**Crystals with the half-Heusler structure compared by band gap, lattice parameter a and density**

For 8 crystals with the half-Heusler structure, we calculated the band gap, lattice parameter a and density with PW91, using GPAW. The results are collected in the table that follows. Unlike the other columns, the mean atomic mass requires no calculation of the crystal. The formula alone fixes it.

```
crystal,band gap (eV),a (Å),mean atomic mass (u),density (g/cm³)
LiZnN,0.531,4.93,29,4.792
NiPdSi,0.000,5.55,64,7.519
TiNiSn,0.448,5.94,75,7.141
ZrNiSn,0.497,6.14,90,7.711
TiPtSi,0.875,5.90,90,8.756
PdPtSi,0.000,5.74,110,11.558
HfNiSn,0.383,6.11,119,10.340
LuPtSb,0.000,6.54,164,11.678
```

The lattice parameter a and the mean atomic mass are broadly linked, in that crystals with a larger lattice parameter a mostly show a higher mean atomic mass. Compare TiNiSn and PdPtSi: the lattice parameter a is larger for TiNiSn (5.94 Å, against 5.74 Å), while the mean atomic mass is lower (75 u, against 110 u). Band gaps from PW91 generally fall short of the measured ones. As a rule, PW91 overestimates volumes slightly, which makes the calculated densities slightly too low.